The table below gives the outward shift of the neighbours and maximum shift of a host atom of 12 point defects in crystals that contain niobium, calculated with PBEsol in the unnamed plane-wave code.

```
crystal,crystal structure,defect,mean outward shift of neighbours (Å),max. shift of a host atom (Å)
Ti2TaNbRu4,P4/mmm,"Ru-on-Ti antisite (site 2 of 2), cell of 32 atoms",0.110,0.16
HfTaNb4N6,Amm2,"Nb vacancy (site 1 of 4), cell of 23 atoms",0.079,0.09
TaNb3N4,Imm2,"Nb vacancy (site 1 of 2), cell of 31 atoms",0.042,0.07
Hf2Ta3NbC6,Pm,"Hf-on-Ta antisite (site 3 of 3), cell of 24 atoms",0.031,0.03
Ta2NbVO10,Pm,"Nb-on-Ta antisite (site 1 of 2), cell of 28 atoms",0.002,0.02
NbAsP,C2/m,"P-on-As antisite, cell of 36 atoms",-0.011,0.05
CaNbPd6,P4/mmm,"Pd vacancy (next to 2 Ca, 2 Nb and 8 Pd), cell of 31 atoms",-0.030,0.15
NbP,I4_1md,"Nb vacancy, +1% biaxial strain in the (001) plane, cell of 35 atoms",-0.032,0.08
Ta3Nb4VN8,Cm,"V-on-Nb antisite (site 4 of 4), cell of 32 atoms",-0.035,0.05
Nb7Ru,I4/mmm,"Nb vacancy (site 1 of 3), cell of 31 atoms",-0.050,0.05
NbO,Pm-3m,"O vacancy, cell of 23 atoms",-0.091,0.09
Ba2LaNbO6,C2/m,"Nb-on-La antisite, cell of 40 atoms",-0.276,0.47
```

The outward shift of the neighbours does not follow the maximum shift of a host atom in any clear way here.